## Results on densities of states near the Fermi level for crystals of two elements

Calculations with PBEsol in FLEUR MaX-R8.1 have now been completed for 16 crystals of two elements, and the table presents the resulting densities of states near the Fermi level. Prior to these calculations, the crystal structures had been relaxed with r2SCAN. The mean atomic mass is included for reference. It is obtained from the formula and does not depend on the calculations.

| crystal | structure | DOS within 0.2 eV of the Fermi level (states/eV per atom) | mean atomic mass (u) |
|---|---|---|---|
| Ta2W3 | Fmmm | 0.56 | 182.68 |
| TiIr3 | Cu3Au type | 0.68 | 156.13 |
| PtRu | WC type | 1.39 | 148.07 |
| ZrAu | P4/nmm | 0.54 | 144.10 |
| TaNi | P4/nmm | 0.55 | 119.82 |
| Cu2Pt | I4/mmm | 0.38 | 107.39 |
| Zr3Sn | I4/mmm | 1.05 | 98.10 |
| RuMo2 | I4/mmm | 1.26 | 97.66 |
| Cu3Pt | C2/m | 0.37 | 96.43 |
| GaSb | P6/mmm | 0.47 | 95.74 |
| TaSi2 | P6_422 | 0.36 | 79.04 |
| VMo | CsCl type | 0.69 | 73.45 |
| MoB | I4_1/amd | 0.33 | 53.38 |
| ZrN | NiAs type | 0.28 | 52.62 |
| ScP | P6_3/mmc | 0.15 | 37.97 |
| TiC | rock salt | 0.15 | 29.94 |

A higher mean atomic mass is, for the most part, accompanied by a higher density of states near the Fermi level. Cu2Pt and VMo form an exception: the higher mean atomic mass belongs to Cu2Pt (107.39 u, compared with 73.45 u), whereas its density of states near the Fermi level (0.38 states/eV per atom) is lower than that of VMo (0.69 states/eV per atom). An almost identical mean atomic mass, 97.66 u for RuMo2 and 96.43 u for Cu3Pt, does not lead to a similar density of states near the Fermi level. The values are 1.26 states/eV per atom and 0.37 states/eV per atom.